For 8 crystals that contain lithium, the band gap and effective electron mass were calculated with r2SCAN using VASP 6.6.1, and the results are collected in the following table.

\begin{tabular}{lrr}
\hline
crystal & band gap (eV) & electron mass (mₑ) \\
\hline
LiBiTe2 (I4\_1/amd) & 0.462 & 0.1 \\
Li3LaAsP (P3m1) & 0.855 & 0.3 \\
Li6SbAs (P4/mmm) & 1.300 & 0.4 \\
CsLi2Sb (Heusler) & 1.133 & 0.4 \\
Li8SiSnO8 (Amm2) & 4.088 & 0.7 \\
Li3TaO4 (Pmn2\_1) & 6.093 & 0.7 \\
Li2ZrSeO6 (R3) & 2.768 & 0.8 \\
Li2AsPS6 (Cm) & 1.764 & 2.4 \\
\hline
\end{tabular}

- The band gap spans from 0.462 eV for LiBiTe2 up to 6.093 eV for Li3TaO4.
- A tendency can be seen for the band gap to be larger in crystals whose effective electron mass is larger.
- Li2AsPS6 and Li3TaO4 run against this tendency: the effective electron mass of Li2AsPS6 is larger (2.4 mₑ against 0.7 mₑ), yet its band gap is smaller (1.764 eV against 6.093 eV).
- A mean band gap of 4.316 eV is found for the 3 crystals that contain oxygen, compared with 1.103 eV for the others.